### Calculated distance to the site's neighbours, substitution energy and maximum atomic spin moment of point defects in crystals that contain bismuth

Listed in the table are the distance to the site's neighbours, substitution energy and maximum atomic spin moment of 8 point defects in crystals that contain bismuth, computed with r2SCAN+rVV10 using the unnamed code.

```json
[
  {"crystal": "BiFeO3", "crystal structure": "R3c", "defect": "Cr-doped, cell of 40 atoms", "mean distance to neighbours (Å)": 2.0847, "substitution energy (eV)": -1.2, "max. spin moment of an atom (μB)": 3.9},
  {"crystal": "GeBi2Te4", "crystal structure": "R-3m", "defect": "Ti-doped, cell of 28 atoms", "mean distance to neighbours (Å)": 2.8905, "substitution energy (eV)": -1.0, "max. spin moment of an atom (μB)": 1.0},
  {"crystal": "GeBiSb3Se7", "crystal structure": "P3m1", "defect": "Ti-doped, cell of 48 atoms", "mean distance to neighbours (Å)": 2.6741, "substitution energy (eV)": -2.2, "max. spin moment of an atom (μB)": 0.9},
  {"crystal": "SrBi2O4", "crystal structure": "C2/m", "defect": "P-doped, cell of 28 atoms", "mean distance to neighbours (Å)": 2.5219, "substitution energy (eV)": 4.9, "max. spin moment of an atom (μB)": 0.5},
  {"crystal": "Bi2SeO2", "crystal structure": "I4/mmm", "defect": "Li-doped, cell of 25 atoms", "mean distance to neighbours (Å)": 2.0644, "substitution energy (eV)": 0.3, "max. spin moment of an atom (μB)": 0.4},
  {"crystal": "SrAgBiSe3", "crystal structure": "P2_1/m", "defect": "Sn-doped, cell of 24 atoms", "mean distance to neighbours (Å)": 2.8844, "substitution energy (eV)": 0.4, "max. spin moment of an atom (μB)": 0.2},
  {"crystal": "BiAs2S4", "crystal structure": "P1", "defect": "Ge-doped, cell of 28 atoms", "mean distance to neighbours (Å)": 2.6486, "substitution energy (eV)": 0.8, "max. spin moment of an atom (μB)": 0.2},
  {"crystal": "BiVO4", "crystal structure": "I4_1/a", "defect": "Ge-doped, cell of 24 atoms", "mean distance to neighbours (Å)": 2.4529, "substitution energy (eV)": 1.9, "max. spin moment of an atom (μB)": 0.1}
]
```

Of all the crystals in the table, P-doped SrBi2O4 has the highest substitution energy, at 4.9 eV, and Ti-doped GeBiSb3Se7 the lowest substitution energy, at −2.2 eV. A larger maximum atomic spin moment and a lower substitution energy tend to go together in these crystals, even if not every crystal fits the pattern. Look at P-doped SrBi2O4 and Sn-doped SrAgBiSe3 to see that the rule is not strict: P-doped SrBi2O4 has a larger maximum atomic spin moment (0.5 μB against 0.2 μB), but a higher substitution energy (4.9 eV against 0.4 eV). It helps to split the table in two. Of the crystals, 4 contain oxygen, and their mean substitution energy is 1.5 eV, whereas the other crystals have a mean of −0.5 eV.

All defects considered here are neutral, and their energies refer to atoms exchanged with the pure elements.